Computed electron affinity and band gap of selected films that contain bromine

The electron affinity and band gap of 11 films that contain bromine were calculated with HSE06@PBE, using GPAW 26.7.0, and are collected in the table. The crystal structures had been relaxed beforehand with PBE.

\begin{tabular}{lrrrr}
\hline
crystal & crystal structure & film & electron affinity (eV) & band gap (eV) \\
\hline
Cs2SnI4Br2(110) & Imm2 & 20.6 Å & 5.02 & 1.400 \\
Ag2BrCl(11-20) & R-3m & 6.1 Å & 4.49 & 2.147 \\
Ag2IBr(100) & P4/nmm & 8.6 Å & 4.07 & 2.428 \\
PbSbBrO2(100) & I4mm & 5.9 Å & 3.93 & 1.974 \\
Cs2PtBr4F2(110) & – & 8 Å, F at the surface & 3.90 & 2.935 \\
Mg2PBr(11-20) & R3m & 8.5 Å & 3.80 & 1.942 \\
NaBr(001) & rock salt & 9.1 Å & 1.95 & 5.307 \\
Cs2BrCl(10-10) & R-3m & 4.4 Å & 1.61 & 4.430 \\
CsLiBr2(100) & P4/nmm & 10.5 Å & 1.53 & 5.356 \\
KBr(001) & rock salt & 6.7 Å & 1.42 & 5.420 \\
Cs3HBr2(11-20) & P-6m2 & 9.8 Å & 1.10 & 3.422 \\
\hline
\end{tabular}

Across the table, band gap and electron affinity tend to run in opposite directions: crystals with a larger band gap mostly have a smaller electron affinity. Ag2IBr(100) and Mg2PBr(11-20) depart from this tendency. Ag2IBr(100) has the larger band gap (2.428 eV against 1.942 eV), yet its electron affinity (4.07 eV) is larger than that of Mg2PBr(11-20) (3.80 eV). With 5.420 eV, KBr(001) shows the largest band gap of the crystals listed, whereas Cs2SnI4Br2(110) shows the smallest band gap, 1.400 eV.